The table below lists effective electron masses for 7 crystals of space group Cm that contain sulfur, calculated with rev-vdW-DF2 in Quantum ESPRESSO 7.5. Unlike the other columns, the mean atomic mass is taken from the formula rather than calculated.

```
crystal,mean atomic mass (u),electron mass (mₑ)
GeSn3S4,69.62,0.29
Ga4TeSe2S,74.56,0.18
Ge4TeSe2S,76.02,0.24
In6TeSe2S3,89.22,0.08
Mo4Te4Se3S,96.93,0.59
Mo4Te7S,109.09,0.60
W2Te3S,130.42,0.60
```

The effective electron mass hardly separates Mo4Te4Se3S (0.59 mₑ) from W2Te3S (0.60 mₑ), while the mean atomic mass does: 96.93 u compared with 130.42 u. There is a tendency for effective electron mass and mean atomic mass to go up together, with some exceptions. For GeSn3S4 and In6TeSe2S3 the order is different: GeSn3S4 has the larger effective electron mass (0.29 mₑ versus 0.08 mₑ), while its mean atomic mass (69.62 u) is lower than that of In6TeSe2S3 (89.22 u). Averaged over the 4 crystals that contain selenium, the effective electron mass is 0.27 mₑ. For the rest it is 0.50 mₑ.